# Transverse speed of sound, density and shear modulus, computed for crystals that contain sulfur

Listed are 7 crystals that contain sulfur. For each, transverse speed of sound, density and shear modulus were calculated with PBE+D3(BJ), using SIESTA.

```
crystal,structure,transverse speed of sound (km/s),density (g/cm³),shear modulus (GPa)
Mg3Ag2S4,P-43m,1.84,3.443,12
MgZn3Te2S2,P3m1,2.09,4.463,19
CdZnS2,P3m1,2.28,4.471,23
Cd4S3O,P-43m,1.52,5.111,12
ZnIn4HgS8,F-43m,1.90,5.161,19
ZnCdHgS3,P3m1,1.81,5.513,18
Zn3Hg3Te2Se3S,P31m,1.56,6.646,16
```

Transverse speed of sound and shear modulus tend to rise together across the table. One exception: transverse speed of sound is 1.84 km/s for Mg3Ag2S4 and 1.56 km/s for Zn3Hg3Te2Se3S, while shear modulus is 12 GPa for Mg3Ag2S4 and 16 GPa for Zn3Hg3Te2Se3S, so the shear modulus of Mg3Ag2S4 is lower despite its higher transverse speed of sound. Transverse speed of sound: maximum 2.28 km/s for CdZnS2, minimum 1.52 km/s for Cd4S3O. Similar transverse speed of sound does not imply similar shear modulus: Mg3Ag2S4 has 1.84 km/s and 12 GPa, ZnCdHgS3 has 1.81 km/s and 18 GPa.

Whether each crystal can be synthesised is not determined by calculations of this kind, and some of them are hypothetical.